# Crystals that contain indium: effective hole mass, longitudinal speed of sound and Young's modulus

Here we look at 14 crystals that contain indium. For each of them the table gives the effective hole mass, longitudinal speed of sound and Young's modulus, calculated with PBEsol in GPAW.

| crystal | structure | hole mass (mₑ) | longitudinal speed of sound (km/s) | Young's modulus (GPa) |
|---|---|---|---|---|
| LuScIn2N4 | P2/m | 0.39 | 6.231 | 266 |
| AlInS3 | R32 | 0.65 | 5.883 | 97 |
| ZnGaInSe4 | I-4 | 0.24 | 3.575 | 56 |
| InBSbP | R3m | 0.16 | 5.100 | 117 |
| Al2In2Sb3P | Pmm2 | 0.11 | 4.317 | 70 |
| Al3InSb2As2 | Amm2 | 0.11 | 4.665 | 77 |
| ScIn2N3 | P-3m1 | 0.40 | 6.846 | 281 |
| AlInCu2Te4 | I-4 | 0.14 | 3.852 | 61 |
| InAlSb2 | P-4m2 | 0.09 | 4.028 | 64 |
| Al2InAs3 | I-4m2 | 0.16 | 5.040 | 88 |
| Cs2GaInSe4 | I-42m | 0.55 | 2.721 | 30 |
| Al2In2SeS3 | Pm | 0.50 | 3.795 | 54 |
| AlGa2InS6 | R3 | 0.61 | 5.797 | 93 |
| YSc2InN4 | P2/m | 0.40 | 7.815 | 313 |

Crystals with a higher longitudinal speed of sound tend to have a higher Young's modulus as well. AlInS3 and InBSbP are one example that goes against this tendency. AlInS3 has the higher longitudinal speed of sound (5.883 km/s against 5.100 km/s), but its Young's modulus is lower: 97 GPa against 117 GPa. The Young's modulus ranges from 30 GPa for Cs2GaInSe4 to 313 GPa for YSc2InN4.